**The formation energy and net spin moment per atom of crystals of space group Cmc2_1**

Calculations with PBE+U in VASP supplied the formation energy and net spin moment per atom for the 17 crystals of space group Cmc2_1 listed here. No calculation was needed for the mean atomic mass, which is fixed by the composition of each crystal.

```
crystal,formation energy (eV/atom),net moment per atom (μB),mean atomic mass (u)
La2TiMnO7,-3.29,0.273,44.78
SrTa2Mn2O9,-2.86,0.571,50.24
CaTa2Fe2O9,-2.78,0.000,46.98
EuNb2Sb2O9,-2.67,0.500,51.81
Li2TiMn3O8,-2.40,0.000,25.33
ScVCd2O6,-2.37,0.000,41.67
Mn2SiO5,-2.32,1.000,27.24
Gd3AlSe2S4,-2.04,2.100,78.49
CoNi2OF4,-1.99,0.375,33.54
Mn2GeO5,-1.88,1.000,32.81
TiMn3Ag2O8,-1.83,0.786,39.74
Mn2Bi3O7,-1.72,0.750,70.73
Cs2CrCuO4,-1.69,0.125,55.67
Fe2BiAsO6,-1.67,0.000,49.16
Zn2FeBiO6,-1.46,0.479,49.16
Co2Bi3O7,-1.43,0.417,71.40
Fe2IrSbO6,-1.31,0.750,52.17
```

No consistent connection between net spin moment per atom and formation energy can be read from these values.